**Results for crystals that contain gallium: minimum direct gap, effective electron mass, effective hole mass and formation energy**

For 10 crystals that contain gallium, the minimum direct gap, effective electron mass, effective hole mass and formation energy were calculated with r2SCAN, using the unnamed plane-wave code, and are collected in the table below.

\begin{tabular}{lrrrrr}
\hline
crystal & structure & minimum direct gap (eV) & electron mass (mₑ) & hole mass (mₑ) & formation energy (eV/atom) \\
\hline
Al3GaInSb5 & R3m & 0.472 & 0.07 & 0.146 & -0.24 \\
AlGa2Sb2As & C222\_1 & 0.788 & 0.06 & 0.134 & -0.32 \\
GaInC3N6 & R3c & 2.509 & 0.89 & 2.004 & -0.08 \\
GaCuTe2 & I-42d & 0.724 & 0.07 & 0.171 & -0.35 \\
Al3Ga2InP6 & P31m & 2.079 & 0.31 & 0.335 & -0.60 \\
GaCd2AgSe4 & I-42m & 0.885 & 0.10 & 0.277 & -0.65 \\
YAl2GaN4 & I4/mmm & 2.292 & 0.23 & 0.460 & -0.95 \\
YGa2InO6 & P-3m1 & 2.843 & 0.32 & 2.030 & -2.46 \\
Al2GaBN4 & Pm & 3.887 & 0.32 & 0.620 & -1.11 \\
ZnAlGaSe4 & I-4 & 2.545 & 0.20 & 0.404 & -0.88 \\
\hline
\end{tabular}

As a tendency, a higher formation energy goes with a smaller minimum direct gap. A few crystals may depart from it. Not every pair follows the tendency. GaInC3N6 has the higher formation energy (-0.08 eV/atom, compared with -0.35 eV/atom for GaCuTe2), yet its minimum direct gap is larger (2.509 eV, compared with 0.724 eV). Of the crystals in the table, GaInC3N6 has the highest formation energy (-0.08 eV/atom) and YGa2InO6 has the lowest formation energy (-2.46 eV/atom). Whether every crystal here can be made is not something these calculations answer, and some exist only on paper.